Here we have calculated the density of states near the Fermi level and formation energy for 13 crystals that contain ruthenium, using LDA as the method and SIESTA as the program, and collected the results in a table. The mean atomic mass in the table is not a result of the calculations. It follows directly from the chemical formula.

| crystal | structure | DOS within 0.2 eV of the Fermi level (states/eV per atom) | mean atomic mass (u) | formation energy (eV/atom) |
|---|---|---|---|---|
| Ru4SiGe | P4/mmm | 1.27 | 84 | 0.172 |
| TiNb4Ru5 | P4/mmm | 1.01 | 92 | −0.304 |
| Co5RuW2 | Amm2 | 0.86 | 95 | −0.166 |
| Ir5Ru | C2/m | 0.83 | 177 | −0.024 |
| TiNbRu2 | P4/mmm | 0.75 | 86 | −0.483 |
| Ru5Re3 | Pmm2 | 0.74 | 133 | −0.051 |
| Ti2Ru2CN | I-4m2 | 0.68 | 54 | −0.613 |
| Pt3Ru3W2 | P-6m2 | 0.64 | 157 | −0.202 |
| Al5CuRu4 | P-6m2 | 0.49 | 60 | −0.388 |
| Al2CuRu | Cmme | 0.46 | 55 | −0.505 |
| Hf2TiRuN4 | Pmmm | 0.44 | 70 | −1.788 |
| Co2PtRuSi4 | Pm | 0.40 | 66 | −0.664 |
| Al4CoNiRu2 | R-3m | 0.20 | 53 | −0.711 |

Of all the crystals listed, Ru4SiGe has the highest formation energy (0.172 eV/atom) and Hf2TiRuN4 the lowest (−1.788 eV/atom). There is a clear trend between the density of states near the Fermi level and the formation energy. On the whole, the crystals with a higher density of states near the Fermi level also show a higher formation energy. The comparison of TiNb4Ru5 with Ru5Re3 goes against the trend. Although TiNb4Ru5 has the higher density of states near the Fermi level of the two, 1.01 states/eV per atom rather than 0.74 states/eV per atom, its formation energy is lower: −0.304 eV/atom against −0.051 eV/atom. It can also help to split the table into groups. The 4 crystals that contain titanium have a mean formation energy of −0.797 eV/atom, while the rest have a mean of −0.282 eV/atom.